### Formation energy, elastic constant C11 and Young's modulus of crystals that contain hafnium

This table reports calculated formation energy, elastic constant C11 and Young's modulus for 12 crystals that contain hafnium. The calculations were made with PET-OMat-S in UPET 0.3.1.

```
crystal            formation energy (eV/atom)  C11 (GPa)  Young's modulus (GPa)
Hf2TiC3 (P-3m1)                        −0.924      448.7                    397
ZrHfTi2Cr8 (P3m1)                      −0.071      262.7                    146
HfTiB2 (P4/mmm)                        −0.339      248.8                    139
Hf2V2SiGe (P4mm)                       −0.668      194.1                    165
ZrHfN2 (I4_1/amd)                      −1.815      501.2                    338
Hf5C2N3 (I4/mmm)                       −1.526      448.9                    394
HfSe (NiAs type)                       −1.067      221.9                    225
Hf2NbCN2 (P-3m1)                       −1.295      451.4                    381
HfAgGe (I4/mmm)                        −0.354      180.3                    141
Zr4HfC2N3 (R-3m)                       −1.506      427.6                    365
Zr2Hf2C3N (R-3m)                       −1.215      450.9                    402
HfWSi (P3m1)                            0.043      211.2                    134
```

Among these crystals, the formation energy reaches its maximum of 0.043 eV/atom for HfWSi and its minimum of −1.815 eV/atom for ZrHfN2. A higher formation energy usually goes with a lower elastic constant C11 in this table. Compared with Hf2V2SiGe, ZrHfTi2Cr8 has a higher formation energy, −0.071 eV/atom against −0.668 eV/atom. Its elastic constant C11, however, is higher: 262.7 GPa for ZrHfTi2Cr8 and 194.1 GPa for Hf2V2SiGe. Another case I found runs against the trend as well. For Hf2NbCN2 the formation energy is −1.295 eV/atom and for Hf5C2N3 it is −1.526 eV/atom, so Hf2NbCN2 has the higher formation energy. Even so, the elastic constant C11 of Hf2NbCN2, 451.4 GPa, is higher than that of Hf5C2N3, 448.9 GPa. Taking the 5 crystals that contain nitrogen as a group, I obtain a mean formation energy of −1.471 eV/atom, against −0.483 eV/atom for all other entries.